Change in volume per atom and distance to the site's neighbours for point defects in crystals that contain barium

This table lists change in volume per atom and distance to the site's neighbours for 9 point defects in crystals that contain barium. All values were calculated with MACE-MPA-0 in MACE 0.3.16.

\begin{tabular}{lrrrr}
\hline
crystal & crystal structure & defect & change in volume (\%) & mean distance to neighbours (Å) \\
\hline
BaMn2As2 & I4/mmm & Sr-doped, cell of 25 atoms & -1.3 & 3.66 \\
BaIn9Ir2 & P6/mmm & Sn-doped, cell of 24 atoms & 0.4 & 3.21 \\
BaSi2 & CdI2 type & 11.1\% Sc & -3.6 & 3.04 \\
BaSn5 & P6/mmm & 6.67\% Ge & -1.3 & 2.97 \\
BaIF & P4/nmm & S-doped, cell of 24 atoms & 4.2 & 2.92 \\
BaPt5 & P6/mmm & 10\% Ag & 1.1 & 2.77 \\
BaFeCoAs2 & I-4m2 & Ni-doped, cell of 25 atoms & 0.5 & 2.38 \\
Ba2CuTeO2 & P4/mmm & Bi-doped, cell of 24 atoms & 7.1 & 2.36 \\
BaReO3 & cubic perovskite & F-doped, cell of 40 atoms & 0.9 & 2.19 \\
\hline
\end{tabular}

A larger distance to the site's neighbours tends to go with a smaller change in volume per atom. S-doped BaIF and Ni-doped BaFeCoAs2 run against this tendency. The distance to the site's neighbours of S-doped BaIF is larger, at 2.92 Å against 2.38 Å. Yet its change in volume per atom is larger, at 4.2 % against 0.5 %.